**Table of ionisation energy, band gap and electron affinity: single layers**

Calculated with HSE06 in the unnamed code, the ionisation energy, band gap and electron affinity of 12 single layers are listed here. Relaxation of the structures was done earlier, with PBE.

| crystal | ionisation energy (eV) | band gap (eV) | electron affinity (eV) |
|---|---|---|---|
| AlN | 6.054 | 4.003 | 2.1 |
| Ga3AlN4 | 6.011 | 3.615 | 2.4 |
| GaN | 6.001 | 3.406 | 2.6 |
| MgZnCl4 | 8.965 | 6.043 | 2.9 |
| MgMnZn2Cl8 | 7.968 | 4.866 | 3.1 |
| MnZnCl4 | 7.916 | 4.583 | 3.3 |
| PtSe2 | 6.200 | 1.960 | 4.2 |
| SnBi2Te4 | 5.452 | 1.115 | 4.3 |
| Hf4PtTeSeS8 | 5.482 | 0.725 | 4.8 |
| Hf4PtSe2S8 | 6.492 | 1.720 | 4.8 |
| ZrSe2 | 6.169 | 1.183 | 5.0 |
| Zr2TiSe6 | 5.919 | 0.859 | 5.1 |

Ionisation energy ranges from 5.452 eV for SnBi2Te4 to 8.965 eV for MgZnCl4. A higher ionisation energy tends to go with a larger band gap, though not without exceptions. The tendency fails for Hf4PtSe2S8 and AlN: ionisation energy 6.492 eV against 6.054 eV, band gap 1.720 eV against 4.003 eV. The crystal with the higher ionisation energy, Hf4PtSe2S8, has the smaller band gap.